Band gaps for a set of crystals that contain lead

For this report I calculated the band gaps of 11 crystals that contain lead, using r2SCAN+rVV10 in VASP, and the results are gathered in the table below. Prior to the calculations reported here, each structure was relaxed with LDA. The mean atomic mass in the table is not a calculated result, as it follows directly from the chemical formula.

| crystal | structure | band gap (eV) | mean atomic mass (u) |
|---|---|---|---|
| CaVPbO4 | I4mm | 0.00 | 51.7 |
| Ba4Zr3PbO12 | Im-3m | 2.97 | 61.1 |
| TiMnPb2O6 | P4/mmm | 0.00 | 61.3 |
| Ga5PbP4 | R3m | 0.00 | 68.0 |
| NbInPb2O6 | P4/mmm | 1.12 | 71.8 |
| TaInPb2O6 | P4/mmm | 1.78 | 80.6 |
| Si2Ge3Pb2C | Cmm2 | 0.00 | 87.6 |
| Ta3PbS6 | P6_3/mcm | 0.00 | 94.2 |
| HgPbS2 | R3m | 0.98 | 118.0 |
| RbNaPb2I6 | P4/mmm | 1.36 | 128.4 |
| Cs2SnPbI6 | P4/m | 0.81 | 135.3 |

With nearly equal mean atomic mass, 61.1 u for Ba4Zr3PbO12 and 61.3 u for TiMnPb2O6, the two crystals still have a clearly different band gap, 2.97 eV and 0.00 eV. Knowing the mean atomic mass of a crystal in this table does not say much about its band gap.

The calculations say nothing about whether all these crystals can be made, and a number of them exist only on paper.